This table contains 8 crystals of space group Cmcm. Their mean nearest-neighbour distances were not taken from experiment but calculated with LDA in VASP 6.6.1. No calculation is required for the mean atomic mass, which is fixed by the formula.

```
crystal    mean atomic mass (u)  mean nearest-neighbour distance (Å)
Ce                       140.12                               2.7905
Rh2W                     129.89                               2.6497
TiWSi                     86.60                               2.5720
LiTa2O5                   56.10                               1.8630
Sc3Fe2Si3                 41.35                               2.4302
LiNb2O5                   34.09                               1.9012
LiV2O5                    23.60                               1.7413
NiHO2                     22.92                               1.5402
```

The mean nearest-neighbour distance ranges from 1.5402 Å for NiHO2 to 2.7905 Å for Ce. In general, a higher mean atomic mass goes with a larger mean nearest-neighbour distance in this table, although the relation does not hold for every pair.

One deviation is found for LiTa2O5 and Sc3Fe2Si3. The mean atomic mass is 56.10 u for LiTa2O5 and 41.35 u for Sc3Fe2Si3, while the mean nearest-neighbour distance is 1.8630 Å and 2.4302 Å, so the mean nearest-neighbour distance of LiTa2O5 is smaller despite its higher mean atomic mass. The series LiV2O5 1.7413 Å, LiNb2O5 1.9012 Å, LiTa2O5 1.8630 Å differs only in one element, taken from successive periods of the same group. The mean nearest-neighbour distance changes direction along the series.